### Crystals of space group I4/mmm: net spin moments per atom

Listed are 13 crystals of space group I4/mmm with their net spin moments per atom, as calculated with PBE in FLEUR MaX-R8.1. The calculations use structures relaxed with PBEsol. Unlike the other columns, the mean atomic mass comes from the formula alone.

```
crystal   mean atomic mass (u)  net moment per atom (μB)
Mn2FeCo5                 57.55                     2.135
BaMn2Bi2                133.03                     1.557
BaMn2Sb2                 98.15                     1.422
EuPd2Si2                 84.19                     1.360
FeNi2                    57.74                     1.247
Nd2CuO4                  59.43                     0.811
HoOs2Pb2                191.96                     0.717
BaMn2As2                 79.41                     0.714
BaMn2P2                  61.83                     0.553
VCo3                     56.94                     0.492
CeAl4                    49.61                     0.145
TiAu2                   147.27                     0.111
CeRu2Si2                 79.69                     0.089
```

No clear link between the mean atomic mass and the net spin moment per atom appears here. Replacing one element by the next in its group raises the net spin moment per atom each time: BaMn2P2 0.553 μB, BaMn2As2 0.714 μB, BaMn2Sb2 1.422 μB, BaMn2Bi2 1.557 μB.